**Crystals that contain silicon: Young's modulus and longitudinal speed of sound**

SevenNet calculations with SevenNet-0 gave the Young's modulus and longitudinal speed of sound of the 7 crystals that contain silicon tabulated below.

```
crystal	structure	Young's modulus (GPa)	longitudinal speed of sound (km/s)
Ti2Mo2SiC3	P6_3/mmc	149.81	6.87
Al2Ga2SiO8	Cm	216.73	8.05
MgSiN2	I-42d	223.57	9.68
TiCo2MoSi2	Pmn2_1	147.76	6.46
LaLuSi2O7	C2	132.18	6.03
YScSiGeO7	P1	134.39	7.00
Y2Si3As4O3	P-42_1m	46.06	4.42
```

As a rule, the Young's modulus is higher where the longitudinal speed of sound is higher. Against this, YScSiGeO7 has a higher longitudinal speed of sound than Ti2Mo2SiC3 (7.00 km/s against 6.87 km/s) but a lower Young's modulus (134.39 GPa against 149.81 GPa). MgSiN2 has the highest Young's modulus in the table (223.57 GPa), Y2Si3As4O3 the lowest Young's modulus (46.06 GPa).

Not all of these crystals need be makeable. Calculations of this kind do not decide that, and some exist only on paper.